I calculated the density and volume per atom of 16 crystals of space group R-3m with revPBE, using SIESTA 5.4.2, and collected the results in the following table.

| crystal | density (g/cm³) | volume per atom (Å³) |
|---|---|---|
| Ba2N | 4.6 | 34.91 |
| SrAg4Bi2 | 8.5 | 26.30 |
| SrAg4Sb2 | 7.2 | 25.01 |
| LiY3Cd2Pd2 | 6.0 | 24.46 |
| Ca2N | 2.1 | 24.26 |
| SrHfP2 | 5.9 | 23.20 |
| SrAg4As2 | 7.1 | 22.42 |
| CsCuF2 | 5.2 | 18.68 |
| PtRh | 16.4 | 15.05 |
| TaNbIn2Fe4 | 10.2 | 14.76 |
| FeRuSi4 | 5.2 | 14.30 |
| CoNi4Si10 | 4.7 | 13.55 |
| ZrGeN2 | 5.9 | 13.41 |
| TiTaC2 | 9.7 | 10.84 |
| B4C | 2.4 | 7.58 |
| B4C3 | 2.9 | 6.49 |

At the top end, the volume per atom of Ba2N was 34.91 Å³. At the bottom end was B4C3, with a volume per atom of 6.49 Å³. Across the table, the density did not follow the volume per atom in any clear way. The relation used was that density is the mean atomic mass over the volume per atom. Taking mass in u and volume in Å³, multiplying by 1.6605 gave g/cm³. Going down the group in the series SrAg4As2 22.42 Å³, SrAg4Sb2 25.01 Å³, SrAg4Bi2 26.30 Å³, the volume per atom rose each time. Averaged over the 3 crystals that contain carbon, the volume per atom was 8.30 Å³. For the other crystals it was 20.79 Å³.